Calculated Debye temperature, lattice parameter a and density of states near the Fermi level of crystals with the cubic perovskite structure

Listed below are the Debye temperature, lattice parameter a and density of states near the Fermi level of 9 crystals with the cubic perovskite structure. All values are calculated, with PBEsol as the method and VASP as the program.

\begin{tabular}{lrrr}
\hline
crystal & elastic Debye temperature (K) & a (Å) & DOS within 0.2 eV of the Fermi level (states/eV per atom) \\
\hline
SrTaO3 & 461.47 & 4.023 & 0.2 \\
SrNbO3 & 542.03 & 4.018 & 0.2 \\
KPdF3 & 293.78 & 4.223 & 0.3 \\
SrVO3 & 685.27 & 3.816 & 0.3 \\
BaWO3 & 459.05 & 4.024 & 0.3 \\
KTaS3 & 367.19 & 4.810 & 0.4 \\
KBiO3 & 439.02 & 4.218 & 0.4 \\
ScInO3 & 393.34 & 4.011 & 0.5 \\
KFeF3 & 394.44 & 4.085 & 0.8 \\
\hline
\end{tabular}

The table shows a tendency for the Debye temperature to decrease as the lattice parameter a increases, though not without exceptions. BaWO3 and ScInO3 form an exception: the larger lattice parameter a belongs to BaWO3 (4.024 Å, compared with 4.011 Å), whereas its Debye temperature (459.05 K) is higher than that of ScInO3 (393.34 K). Of the crystals in the table, SrVO3 has the highest Debye temperature, at 685.27 K, and KPdF3 the lowest, at 293.78 K.